Results for crystals that contain nitrogen: density and volume per atom

The table lists the density and volume per atom of 11 crystals that contain nitrogen, which I calculated with optB86b-vdW in VASP. Only the mean atomic mass is not a calculated quantity here, since it follows from the formula.

```
crystal    structure  mean atomic mass (u)  density (g/cm³)  volume per atom (Å³)
WMoN2         Pmc2_1                    77           12.666                 10.09
MoN        NiAs type                    55            9.180                  9.95
MoN        rock salt                    55            9.044                 10.09
Ti4ZnSnN2      P-6m2                    50            6.141                 13.64
Ti3C2N        I4/mmm                    30            5.101                  9.85
MgZr2N3Cl     P4/mmm                    41            4.913                 13.72
CdCN2           R-3m                    38            4.759                 13.30
Y2Sc5AlN8       C222                    34            4.724                 11.90
NaTiBrN          R3m                    41            4.260                 16.06
Al4As3N        P-43m                    43            3.745                 19.21
TiSiN2O           Cc                    24            2.817                 14.14
```

Of all entries, Al4As3N shows the largest volume per atom, at 19.21 Å³, while the smallest volume per atom belongs to Ti3C2N, at 9.85 Å³. The density and the volume per atom tend to run against each other: a higher density mostly comes with a smaller volume per atom. One exception is WMoN2: its density is higher than that of Ti3C2N (12.666 g/cm³ against 5.101 g/cm³), yet its volume per atom is larger (10.09 Å³ against 9.85 Å³). WMoN2 is denser than Ti3C2N even though it has the larger volume per atom. The reason is that its atoms are heavier on average, 77 u against 30 u. For the 3 crystals that contain molybdenum, the volume per atom averages 10.04 Å³, while the others average 13.98 Å³.

The calculations say nothing about whether each of these crystals can actually be made. Some are known only on paper.